For 11 films that contain scandium, the mean nearest-neighbour distance and surface energy were calculated with PBE, using VASP. The table collects the results.

| crystal | crystal structure | film | mean nearest-neighbour distance (Å) | surface energy (J/m²) |
|---|---|---|---|---|
| YSc2N3(10-10) | P-3m1 | 5.7 Å | 2.0345 | 2.8 |
| Sc5InN6(010) | C2/m | 9.7 Å | 2.1279 | 2.5 |
| Y2ScAlN4(11-20) | R3m | 8.2 Å | 2.1301 | 1.9 |
| ScAuGe(110) | half-Heusler | 8.9 Å | 2.6836 | 1.3 |
| LiSc2Pt(110) | Heusler | 9.3 Å | 2.7614 | 1.2 |
| Sc2TiSiO7(010) | Cm | 13.2 Å | 1.7879 | 1.2 |
| Sc2InN3(110) | I4/mmm | 9.2 Å | 2.2197 | 0.9 |
| ScGaN2(010) | Pmmn | 6.7 Å | 2.1572 | 0.9 |
| ScPO4(110) | I4_1/amd | 4.7 Å | 1.6520 | 0.7 |
| ScB2N3(100) | C2/m | 10.6 Å | 1.5841 | 0.2 |
| Sc2GeTe2Se2(100) | Imm2 | 8.6 Å | 2.6819 | 0.2 |

LiSc2Pt(110) has the largest mean nearest-neighbour distance in the table, 2.7614 Å, and ScB2N3(100) has the smallest, at 1.5841 Å. Knowing the mean nearest-neighbour distance of a crystal here says little about its surface energy. The mean nearest-neighbour distance hardly separates Sc5InN6(010) from ScGaN2(010) (2.1279 Å against 2.1572 Å). Their surface energies, 2.5 J/m² and 0.9 J/m², differ clearly.